Table of density of states near the Fermi level and defect formation energy for point defects in crystals that contain antimony

We have now calculated the density of states near the Fermi level and defect formation energy for 10 point defects in crystals that contain antimony, using PBE in SIESTA, and the results are collected in the table.

```
crystal     crystal structure                                             defect  DOS within 0.4 eV of the Fermi level (states/eV per atom)  defect formation energy (eV)
Sb                       R-3m                   C interstitial, cell of 33 atoms                                                        0.3                          3.78
PtSb                NiAs type                       Sb vacancy, cell of 31 atoms                                                        0.5                          1.70
Ga3Sb2As                 P3m1  Ga-on-Sb antisite (site 1 of 2), cell of 24 atoms                                                        0.2                          0.93
GaIn6Sb                 P-6m2                   H interstitial, cell of 25 atoms                                                        0.5                          0.44
In2Ag4SnSb               Pmm2                Ag-on-Sn antisite, cell of 32 atoms                                                        0.4                         -0.04
La2ZnNiSb4              P-4m2                       Zn vacancy, cell of 31 atoms                                                        0.5                         -0.05
InBiSb2Te6               Imm2         Te vacancy (site 6 of 6), cell of 29 atoms                                                        0.4                         -0.08
Ta3Sb                   Pm-3n                   H interstitial, cell of 33 atoms                                                        0.4                         -0.21
Na6HgSb                 P-6m2  Sb-on-Na antisite (site 2 of 2), cell of 24 atoms                                                        0.3                         -0.87
SrHfCu2Sb4               P4mm                   O interstitial, cell of 33 atoms                                                        0.3                         -1.60
```

Knowing the density of states near the Fermi level of a crystal in this table tells us little about its defect formation energy. The defect formation energy is highest for the C interstitial in Sb and lowest for the O interstitial in SrHfCu2Sb4, with values of 3.78 eV and -1.60 eV. The defect energies are for neutral defects, with atoms exchanged with the pure elements.